# Mean nearest-neighbour distance and band gap for a set of crystals that contain scandium

I calculated the mean nearest-neighbour distance and band gap of 10 crystals that contain scandium with LDA, using CP2K, and collected the results in the table below.

| crystal | structure | mean nearest-neighbour distance (Å) | band gap (eV) |
|---|---|---|---|
| ScInPI | P4mm | 2.80 | 0.000 |
| Sc6CoTe2 | P-62m | 2.78 | 0.000 |
| Sc4As3P | Pm-3m | 2.66 | 0.000 |
| ScCu2Si2 | I4/mmm | 2.40 | 0.000 |
| YScGaInN4 | P2/m | 2.26 | 1.463 |
| YSc6N7 | R-3m | 2.24 | 0.000 |
| ScAl2InN4 | P2/m | 2.09 | 1.765 |
| Sc2O3 | P4_2/mcm | 2.06 | 0.391 |
| ScAlInN3 | P2_1 | 1.95 | 2.610 |
| ScIn2BN4 | Cm | 1.83 | 0.750 |

As a rule, the band gap is smaller where the mean nearest-neighbour distance is larger, though not in every case. This does not hold for YScGaInN4 and Sc2O3: YScGaInN4 has the larger mean nearest-neighbour distance of the two, 2.26 Å against 2.06 Å, and still the larger band gap, 1.463 eV against 0.391 eV. The tendency likewise fails for ScAl2InN4 against ScIn2BN4. The mean nearest-neighbour distance is larger for ScAl2InN4 (2.09 Å) than for ScIn2BN4 (1.83 Å), while the band gap is larger for ScAl2InN4 (1.765 eV) than for ScIn2BN4 (0.750 eV). I split the table into the 5 crystals that contain indium and the others. The mean band gap is 1.318 eV for the first group and 0.078 eV for the second. The mean nearest-neighbour distance hardly differs between YScGaInN4 and YSc6N7, at 2.26 Å and 2.24 Å, yet the band gap is 1.463 eV for YScGaInN4 and 0.000 eV for YSc6N7.